Calculated mean nearest-neighbour distance and density of states near the Fermi level of films with (010) faces

The table below lists the mean nearest-neighbour distance and density of states near the Fermi level of 8 films with (010) faces, all calculated with WC in SIESTA 5.4.2.

| crystal | crystal structure | film | mean nearest-neighbour distance (Å) | DOS within 0.2 eV of the Fermi level (states/eV per atom) |
|---|---|---|---|---|
| Si3Sn3S2O10(010) | – | 10 Å, S at the surface | 1.904 | 0.093 |
| HfWO4(010) | Pmmm | 10.3 Å | 1.982 | 0.663 |
| Cd2Ag3BiO6(010) | C2/m | 15.2 Å | 2.104 | 0.266 |
| PdS2(010) | Pbca | 8.4 Å | 2.164 | 0.438 |
| TiPdSi2(010) | P2_1/m | 7.0 Å | 2.427 | 0.601 |
| ZrMoP2(010) | Imm2 | 6.8 Å | 2.498 | 0.676 |
| Cu2SnTe3(010) | Imm2 | 19.3 Å | 2.593 | 0.127 |
| CaSb2(010) | P2_1/m | 10.7 Å | 3.061 | 0.538 |

The mean nearest-neighbour distance and the density of states near the Fermi level do not appear to be related in any consistent way for these crystals. Among all entries, the highest density of states near the Fermi level is found for ZrMoP2(010) and the lowest density of states near the Fermi level for Si3Sn3S2O10(010), with values of 0.676 states/eV per atom and 0.093 states/eV per atom respectively.